**Crystals that contain aluminium compared by transverse speed of sound, mean nearest-neighbour distance and density**

This table gives transverse speed of sound, mean nearest-neighbour distance and density for 8 crystals that contain aluminium. None of these values are measured. They come from r2SCAN+D3(BJ)-ATM calculations carried out in the unnamed code.

| crystal | structure | transverse speed of sound (km/s) | mean nearest-neighbour distance (Å) | density (g/cm³) |
|---|---|---|---|---|
| Ba2AlSbO6 | P4/mmm | 4.1 | 2.12 | 6.76 |
| AlGaIn4N6 | Cm | 3.3 | 2.01 | 6.43 |
| Ba2NbAlO6 | P4/mmm | 4.2 | 2.13 | 6.37 |
| AlInO3 | R3c | 4.2 | 1.93 | 6.24 |
| Al2In2SbAsP2 | Pmm2 | 2.8 | 2.48 | 4.43 |
| ScAlO3 | R3c | 5.2 | 1.91 | 4.11 |
| Al2O3 | R-3c | 6.5 | 1.85 | 4.01 |
| Al3AsP2 | Imm2 | 4.2 | 2.38 | 2.86 |

Looking at the transverse speed of sound column, the largest value is 6.5 km/s for Al2O3 and the smallest is 2.8 km/s for Al2In2SbAsP2. The transverse speed of sound and the mean nearest-neighbour distance tend to move in opposite directions here: a higher transverse speed of sound usually comes with a smaller mean nearest-neighbour distance. Al3AsP2 and AlGaIn4N6 go against this trend. Al3AsP2 has the higher transverse speed of sound of the two (4.2 km/s against 3.3 km/s), yet its mean nearest-neighbour distance (2.38 Å) is larger than that of AlGaIn4N6 (2.01 Å). Of the crystals in the table, 3 contain indium. Their mean transverse speed of sound is 3.4 km/s, while the others average 4.8 km/s.